Listed here are 12 crystals of space group Pmn2_1 with their Young's modulus and lattice parameter b, calculated at the r2SCAN level using VASP 6.6.1.

| crystal | Young's modulus (GPa) | b (Å) |
|---|---|---|
| HgCdSe2 | 39 | 8.72 |
| AlInAs2 | 92 | 8.34 |
| AlGaPN | 168 | 6.14 |
| RuSbAs | 243 | 6.46 |
| GaBPN | 317 | 5.54 |
| GaAlAs2 | 115 | 8.02 |
| Ag3PSe4 | 35 | 7.33 |
| Ga2AsP | 130 | 7.86 |
| Cd2TeS | 42 | 8.83 |
| Cd2SeS | 44 | 8.51 |
| ScInN2 | 132 | 6.95 |
| RuAsP | 322 | 6.06 |

- As a tendency, the Young's modulus and the lattice parameter b run in opposite directions: the crystals whose Young's modulus is higher mostly have a lattice parameter b that is smaller.
- AlInAs2 does not fit this tendency: its Young's modulus is higher than that of Ag3PSe4 (92 GPa against 35 GPa), yet its lattice parameter b is larger (8.34 Å against 7.33 Å).
- Of the crystals in the table, RuAsP has the highest Young's modulus (322 GPa) and Ag3PSe4 the lowest (35 GPa).